# Table of density of states near the Fermi level, density, volume per atom and formation energy for crystals that contain tantalum

For 9 crystals that contain tantalum I ran mBEEF calculations in VASP. The table shows the resulting density of states near the Fermi level, density, volume per atom and formation energy.

```
crystal    structure  DOS within 0.2 eV of the Fermi level (states/eV per atom)  density (g/cm³)  volume per atom (Å³)  formation energy (eV/atom)
TaNbW2       Heusler                                                      0.616             16.4                16.244                       -0.08
Zr2TaSi2      P4/mbm                                                      0.374              8.1                17.303                       -0.81
Ta2Al3Pt        R-3m                                                      0.410             11.7                15.116                       -0.67
Ta2Al3Co        R-3m                                                      0.735              9.7                14.249                       -0.40
Sr2TaFeO6     P4/mmm                                                      0.146              6.6                12.773                       -2.86
BaSrTa2O6     P4/mmm                                                      0.244              8.5                13.382                       -3.06
TiTaSi         P-62m                                                      0.720              9.3                15.360                       -0.56
TaAl3         I4/mmm                                                      0.153              7.1                15.387                       -0.34
Ta3Ru           Cmcm                                                      0.474             16.5                16.182                       -0.28
```

The density of states near the Fermi level ranges from 0.146 states/eV per atom for Sr2TaFeO6 up to 0.735 states/eV per atom for Ta2Al3Co. The density and the density of states near the Fermi level follow each other fairly well: a higher density mostly means a higher density of states near the Fermi level, with some exceptions. One case that doesn't fit is Ta3Ru compared with Ta2Al3Co. The density of Ta3Ru is 16.5 g/cm³ and that of Ta2Al3Co is 9.7 g/cm³, but the density of states near the Fermi level of Ta3Ru (0.474 states/eV per atom) is lower than the 0.735 states/eV per atom of Ta2Al3Co.